## Sheets that contain platinum compared by layer spacing, energy above the bulk, ionisation energy and minimum direct gap

The table lists the layer spacing, energy above the bulk, ionisation energy and minimum direct gap of 12 sheets that contain platinum, all calculated with r2SCAN+D3(BJ) in VASP.

```
crystal,form,layer spacing (Å),energy above the bulk (J/m²),ionisation energy (eV),minimum direct gap (eV)
ZrPtSn2Se8,2 layers,6.2185,0.314,6.095,0.695
PtSeS,4 layers,5.3628,0.488,5.762,1.049
PdPt3S8,2 layers,5.5219,0.397,6.194,1.129
PtSe2,2 layers,5.3889,0.450,5.257,1.186
PtSnSe2S2,3 layers,5.7862,0.352,6.032,1.395
HfPtS4,2 layers,5.7955,0.301,6.445,1.413
Zr2PtSnS8,2 layers,5.8080,0.318,6.766,1.432
Pt2SnSe4S2,2 layers,5.9210,0.326,6.015,1.496
PtSnS4,2 layers,5.6941,0.338,6.321,1.595
HfPt2S6,2 layers,5.9283,0.335,6.331,1.614
PtSn2S6,2 layers,5.7800,0.332,6.589,1.982
PtO2,4 layers,4.1118,0.499,7.251,2.293
```

- On the whole, the crystals with the higher ionisation energy also have the larger minimum direct gap.
- Compare ZrPtSn2Se8 and PtSe2. The ionisation energy of ZrPtSn2Se8 is higher, 6.095 eV against 5.257 eV, but its minimum direct gap is smaller: 0.695 eV against 1.186 eV.
- Another exception appears when we compare PdPt3S8 with Pt2SnSe4S2. Although PdPt3S8 shows the higher ionisation energy (6.194 eV against 6.015 eV for Pt2SnSe4S2), its minimum direct gap is smaller, with 1.129 eV against 1.496 eV.
- If we take the 5 crystals that contain selenium, their ionisation energy averages 5.832 eV. The rest average 6.557 eV.
- We find the highest ionisation energy for PtO2, at 7.251 eV, and the lowest ionisation energy for PtSe2, at 5.257 eV.